Table: band gap and density of crystals of space group I-4m2 that contain phosphorus

We ran PBE calculations in VASP for 11 crystals of space group I-4m2 that contain phosphorus. The table gives the resulting band gap and density for each of them.

```json
[
  {"crystal": "Al5P2", "band gap (eV)": 0.00, "density (g/cm³)": 2.26},
  {"crystal": "Al3B2P5", "band gap (eV)": 0.82, "density (g/cm³)": 2.52},
  {"crystal": "Al2B3P5", "band gap (eV)": 0.62, "density (g/cm³)": 2.65},
  {"crystal": "AlB2P3", "band gap (eV)": 0.63, "density (g/cm³)": 2.71},
  {"crystal": "Al2GaP3", "band gap (eV)": 1.64, "density (g/cm³)": 2.87},
  {"crystal": "Al3Ga2P5", "band gap (eV)": 1.63, "density (g/cm³)": 2.98},
  {"crystal": "Al2Ga3P5", "band gap (eV)": 1.57, "density (g/cm³)": 3.33},
  {"crystal": "GaIn2P3", "band gap (eV)": 0.62, "density (g/cm³)": 4.43},
  {"crystal": "Ga5As2P3", "band gap (eV)": 0.94, "density (g/cm³)": 4.46},
  {"crystal": "Ga3P2N", "band gap (eV)": 0.21, "density (g/cm³)": 4.51},
  {"crystal": "Ga3As2P", "band gap (eV)": 0.58, "density (g/cm³)": 4.74}
]
```

There is no clear connection between the density and the band gap of these crystals.

PBE usually gives volumes slightly larger than measured, and so densities slightly too low.